The table below lists the maximum shift of a host atom and maximum atomic spin moment of 7 point defects in crystals that contain nitrogen. All values were calculated with LDA in the unnamed code.

```
crystal,crystal structure,defect,max. shift of a host atom (Å),max. spin moment of an atom (μB)
Sc3Al3GaIn4BN12,P3,"In vacancy (site 3 of 4), cell of 23 atoms",0.13,0.563
MgSnN2,R3m,"Mg-on-Sn antisite, cell of 64 atoms",0.07,0.507
ScAlN2,P3m1,"Sc vacancy, cell of 35 atoms",0.16,0.457
Al2GaInN4,I-4,"Ga vacancy, cell of 39 atoms",0.28,0.404
Si5GeN8,I-4,"Si vacancy (site 2 of 2), cell of 55 atoms",0.27,0.338
Sc2InN3,P-3m1,"N interstitial, +3% biaxial strain in the (0001) plane, cell of 25 atoms",0.62,0.164
CaCN2,R-3m,"Cu interstitial, cell of 53 atoms",0.19,0.035
```

The maximum shift of a host atom ranges from 0.07 Å for the Mg-on-Sn antisite in MgSnN2 to 0.62 Å for the N interstitial in Sc2InN3. As a rule, crystals with a larger maximum shift of a host atom have a smaller maximum atomic spin moment, though the tendency is not strict. One exception is the Ga vacancy in Al2GaInN4. Its maximum shift of a host atom is larger than that of the Cu interstitial in CaCN2 (0.28 Å against 0.19 Å), yet its maximum atomic spin moment is larger (0.404 μB against 0.035 μB). A mean maximum shift of a host atom of 0.34 Å is found for the 3 crystals that contain indium, against 0.17 Å for all other crystals in the table.